For 14 crystals of two elements, the volume per atom and density of states near the Fermi level listed in the table are results of calculations carried out with VASP 6.6.1 at the rev-vdW-DF2 level. The mean atomic mass is not a calculated result. It follows directly from the formula.

```
crystal              volume per atom (Å³)  DOS within 0.2 eV of the Fermi level (states/eV per atom)  mean atomic mass (u)
Si3C2 (R3m)                         11.94                                                       0.16                 21.66
SiC (WC type)                        9.13                                                       0.29                 20.05
HfN (rock salt)                     11.51                                                       0.31                 96.25
CuN2 (fluorite)                      9.06                                                       0.33                 30.52
HS (rock salt)                       9.63                                                       0.47                 16.53
WP2 (I4/mmm)                        13.78                                                       0.57                 81.93
TaSi (rock salt)                    16.92                                                       0.59                104.52
PdSb4 (Ccce)                        25.22                                                       0.62                118.69
AsS (zinc blende)                   26.05                                                       0.65                 53.49
HfSi2 (I4/mmm)                      16.06                                                       0.69                 78.22
NiMo (WC type)                      13.25                                                       0.98                 77.32
ZrZn2 (cubic Laves)                 16.52                                                       1.27                 73.99
YCl (R-3m)                          27.38                                                       1.66                 62.18
TiMo (CsCl type)                    15.54                                                       1.71                 71.91
```

There is a trend here. As the density of states near the Fermi level goes up, the volume per atom tends to go up too. Expect some exceptions. Not every pair follows the trend. For TiMo the density of states near the Fermi level is 1.71 states/eV per atom and the volume per atom is 15.54 Å³. For AsS they are 0.65 states/eV per atom and 26.05 Å³. So TiMo has the higher density of states near the Fermi level, but its volume per atom is smaller.